We calculated the electron affinity and band gap of 9 films with (110) faces that contain arsenic. The method was PBEsol, and the program was GPAW. The results are in the table. A prior relaxation with PBE supplied the crystal structures.

| crystal | crystal structure | film | electron affinity (eV) | band gap (eV) |
|---|---|---|---|---|
| InAs(110) | zinc blende | 8.7 Å | 4.18 | 0.76 |
| Ga3AsP2(110) | – | 12 Å, As at the surface | 4.08 | 1.02 |
| In2SbAs(110) | – | 9 Å, As at the surface | 4.22 | 0.56 |
| AlAs(110) | – | 10 Å, As at the surface | 4.61 | 0.75 |
| CdSiAs2(110) | I-42d | 4.2 Å | 4.40 | 1.01 |
| Ga5Sb3As2(110) | – | 11 Å, As at the surface | 4.34 | 0.34 |
| Al5Sb2As3(110) | – | 10 Å, Sb at the surface | 4.55 | 0.23 |
| LiCdAs(110) | half-Heusler | 4.5 Å | 3.31 | 1.04 |
| GaAs(110) | zinc blende | 8.1 Å | 3.86 | 1.08 |

The largest band gap belonged to GaAs(110). It came to 1.08 eV. The smallest belonged to Al5Sb2As3(110), at 0.23 eV. A larger band gap generally went with a smaller electron affinity. This was a tendency, not a strict rule. Compare AlAs(110) with Ga5Sb3As2(110). The band gap of AlAs(110) was 0.75 eV, that of Ga5Sb3As2(110) was 0.34 eV. The electron affinity came to 4.61 eV and 4.34 eV. So the electron affinity of AlAs(110) was larger, against the tendency. Another case went against the trend. We compared CdSiAs2(110) with In2SbAs(110). The band gap was larger for CdSiAs2(110) (1.01 eV against 0.56 eV). The electron affinity of CdSiAs2(110) was larger than that of In2SbAs(110), though (4.40 eV against 4.22 eV). Among the crystals that contain antimony, 3 in all, the band gap averaged 0.38 eV. The remaining crystals averaged 0.94 eV.